Using VASP with PBEsol, the c-axis product of resistivity and mean free path, Drude plasma energy and formation energy were calculated for 12 crystals of space group P-3m1, and the table below presents them side by side. The mean atomic mass given in the table is not a result of the calculations but follows directly from the chemical formula.

| crystal | mean atomic mass (u) | c-axis product of resistivity and mean free path (×10⁻¹⁶ Ω m²) | Drude plasma energy (eV) | formation energy (eV/atom) |
|---|---|---|---|---|
| SrAl2Si2 | 39.55 | 100.034 | 2.10 | -0.304 |
| Sc3Sb2S | 68.41 | 50.033 | 3.29 | -1.275 |
| Al3Fe2Ni | 41.89 | 14.016 | 4.04 | -0.492 |
| BaSr2Hg3 | 152.39 | 16.169 | 4.26 | -0.581 |
| Al3FeNi2 | 42.36 | 11.600 | 4.53 | -0.569 |
| Al3CoNi2 | 42.88 | 7.727 | 5.62 | -0.641 |
| Hf2TiCN2 | 74.15 | 11.613 | 5.83 | -1.645 |
| ZrTa2C3 | 81.53 | 9.737 | 6.30 | -0.792 |
| HfTi2N3 | 52.71 | 8.448 | 6.79 | -1.939 |
| In3Ag2 | 112.04 | 9.552 | 7.53 | 0.005 |
| NiRh2 | 88.17 | 3.958 | 7.73 | 0.054 |
| Nb2Mo | 93.92 | 5.695 | 8.19 | -0.078 |

Of all the crystals in the table, SrAl2Si2 has the largest c-axis product of resistivity and mean free path, at 100.034 ×10⁻¹⁶ Ω m², whereas NiRh2 has the smallest c-axis product of resistivity and mean free path, at 3.958 ×10⁻¹⁶ Ω m². Crystals with a higher Drude plasma energy tend to have a smaller c-axis product of resistivity and mean free path, although this is a tendency rather than a strict rule. Compare ZrTa2C3 with Al3CoNi2: ZrTa2C3 has the higher Drude plasma energy, 6.30 eV against 5.62 eV, while its c-axis product of resistivity and mean free path of 9.737 ×10⁻¹⁶ Ω m² is larger than the 7.727 ×10⁻¹⁶ Ω m² of Al3CoNi2.